## Calculated degree of spin polarisation near the Fermi level and maximum atomic spin moment of crystals that contain iron

Below are the degree of spin polarisation near the Fermi level and maximum atomic spin moment of 9 crystals that contain iron. They were calculated, not measured. The method was rev-vdW-DF2, and the program was VASP. The crystal structures had been relaxed with PBEsol before these calculations. The mean atomic mass depends only on the formula. It is not an output of the calculations.

| crystal | structure | mean atomic mass (u) | degree of spin polarisation (%) | max. spin moment of an atom (μB) |
|---|---|---|---|---|
| CaTaFe4 | F-43m | 74 | 15.2 | 1.7 |
| CaHfFe4 | F-43m | 74 | 17.3 | 1.6 |
| YFe5 | P6/mmm | 61 | 1.7 | 1.9 |
| FeCo3 | P4/mmm | 58 | 57.1 | 2.4 |
| FeCo2 | P-6m2 | 58 | 16.3 | 1.6 |
| CaScFe4 | F-43m | 51 | 20.6 | 1.5 |
| FeP | Pnma | 43 | 40.3 | 0.4 |
| FeB | Pnma | 33 | 77.4 | 1.2 |
| MgFeO3 | R-3 | 26 | 100.0 | 1.7 |

The degree of spin polarisation near the Fermi level ranges from 1.7 % for YFe5 to 100.0 % for MgFeO3. The table shows a tendency. A higher degree of spin polarisation near the Fermi level usually comes with a lower mean atomic mass. An exception appears with CaHfFe4 and YFe5. With 17.3 %, CaHfFe4 has the higher degree of spin polarisation near the Fermi level, while YFe5 has 1.7 %. The mean atomic mass of CaHfFe4, 74 u, is higher than the 61 u of YFe5.